# Crystals of space group Pmc2_1, band gaps

Calculated band gaps for 7 crystals of space group Pmc2_1 (TPSS, VASP). Before these runs the structures were relaxed with a different method, PBEsol. The mean atomic mass needs no calculation beyond the formula.

| crystal | mean atomic mass (u) | band gap (eV) |
|---|---|---|
| AlBN2 | 16 | 4.002 |
| ZrTiO4 | 34 | 2.891 |
| AlInP2 | 51 | 1.606 |
| InAlN2 | 42 | 1.323 |
| InAlSb2 | 96 | 0.696 |
| ZrAsP | 66 | 0.000 |
| AlGaAsN | 46 | 0.000 |

Most crystals with a higher mean atomic mass have a smaller band gap, but the trend is not strict. InAlSb2 goes against this: its mean atomic mass is higher than that of AlGaAsN (96 u against 46 u), yet its band gap of 0.696 eV is larger than the 0.000 eV of AlGaAsN.